VASP calculations with r2SCAN+rVV10 gave the Debye temperature, Young's modulus and mean nearest-neighbour distance of the 13 crystals that contain fluorine tabulated below.

```
crystal             structure  elastic Debye temperature (K)  Young's modulus (GPa)  mean nearest-neighbour distance (Å)
KMgF3        cubic perovskite                         588.65                  135.5                                 2.14
SrF2                 fluorite                         378.24                   92.8                                 2.50
Ba2ScGaO4F2            I4/mmm                         507.09                  202.0                                 2.17
CdF2                 fluorite                         337.70                   97.9                                 2.33
LaOF             half-Heusler                         397.72                  144.6                                 2.48
KCdF3        cubic perovskite                         318.19                   65.8                                 2.37
KNiF3        cubic perovskite                         479.64                  118.5                                 2.16
BaGaO2F                P4/mmm                         515.72                  222.8                                 2.15
KCoF3        cubic perovskite                         353.69                   67.1                                 2.17
PbF2                 fluorite                         228.61                   66.8                                 2.55
BaScO2F                P4/mmm                         530.56                  204.7                                 2.25
NaF                 rock salt                         554.51                  106.5                                 2.28
HgF2                 fluorite                         208.92                   59.0                                 2.40
```

The Young's modulus mostly follows the Debye temperature, being higher in crystals whose Debye temperature is higher. KMgF3 and BaGaO2F run against the tendency. KMgF3 has the higher Debye temperature, 588.65 K against 515.72 K, yet the lower Young's modulus, 135.5 GPa against 222.8 GPa.

Averaged over the 3 crystals that contain barium, the Young's modulus is 209.8 GPa. Over the others it is 95.5 GPa. Of these crystals, BaGaO2F has the highest Young's modulus, at 222.8 GPa, and HgF2 the lowest Young's modulus, at 59.0 GPa.